This table holds calculated distance to the site's neighbours and change in volume per atom for 15 point defects in crystals that contain antimony. The method was PBEsol, and the program was the unnamed code.

```json
[
  {"crystal": "AgSbS", "crystal structure": "Pnma", "defect": "O-doped, cell of 24 atoms", "mean distance to neighbours (Å)": 2.2468, "change in volume (%)": -3.03},
  {"crystal": "Al3InSb2As2", "crystal structure": "C2", "defect": "S-doped, cell of 32 atoms", "mean distance to neighbours (Å)": 2.5250, "change in volume (%)": -1.67},
  {"crystal": "Al2SbP", "crystal structure": "P-4m2", "defect": "Si-doped, cell of 32 atoms", "mean distance to neighbours (Å)": 2.4200, "change in volume (%)": -1.59},
  {"crystal": "Al2InSbAs2", "crystal structure": "P3m1", "defect": "25% Se", "mean distance to neighbours (Å)": 2.6636, "change in volume (%)": -1.38},
  {"crystal": "Lu4Sb3P", "crystal structure": "Pm-3m", "defect": "Hf-doped, cell of 32 atoms", "mean distance to neighbours (Å)": 2.8826, "change in volume (%)": -1.02},
  {"crystal": "Bi3SbSe3", "crystal structure": "P2_1/m", "defect": "Ge-doped, cell of 28 atoms", "mean distance to neighbours (Å)": 2.7457, "change in volume (%)": -0.50},
  {"crystal": "InSb", "crystal structure": "zinc blende", "defect": "Nb-doped, cell of 32 atoms", "mean distance to neighbours (Å)": 2.7184, "change in volume (%)": -0.49},
  {"crystal": "Ga4In2Sb3P3", "crystal structure": "Pmm2", "defect": "Si-doped, cell of 24 atoms", "mean distance to neighbours (Å)": 2.5886, "change in volume (%)": -0.46},
  {"crystal": "AlGaSbAs", "crystal structure": "Pmm2", "defect": "Si-doped, cell of 32 atoms", "mean distance to neighbours (Å)": 2.4324, "change in volume (%)": -0.21},
  {"crystal": "GaSb", "crystal structure": "zinc blende", "defect": "W-doped, cell of 32 atoms", "mean distance to neighbours (Å)": 2.6090, "change in volume (%)": 0.14},
  {"crystal": "CuSn2Sb3", "crystal structure": "Cc", "defect": "Pb-doped, cell of 36 atoms", "mean distance to neighbours (Å)": 2.9261, "change in volume (%)": 0.49},
  {"crystal": "In6Sb2As3P", "crystal structure": "Cm", "defect": "Sn-doped, cell of 24 atoms", "mean distance to neighbours (Å)": 2.8744, "change in volume (%)": 0.77},
  {"crystal": "ScSbO4", "crystal structure": "I-4", "defect": "6.25% F", "mean distance to neighbours (Å)": 2.1567, "change in volume (%)": 1.14},
  {"crystal": "Zn2Sn2SbAs3", "crystal structure": "C2", "defect": "Cd-doped, cell of 32 atoms", "mean distance to neighbours (Å)": 2.6400, "change in volume (%)": 1.41},
  {"crystal": "CuSbS2", "crystal structure": "Pnma", "defect": "12.5% I", "mean distance to neighbours (Å)": 2.6427, "change in volume (%)": 4.89}
]
```

No clear trend links the distance to the site's neighbours to the change in volume per atom here.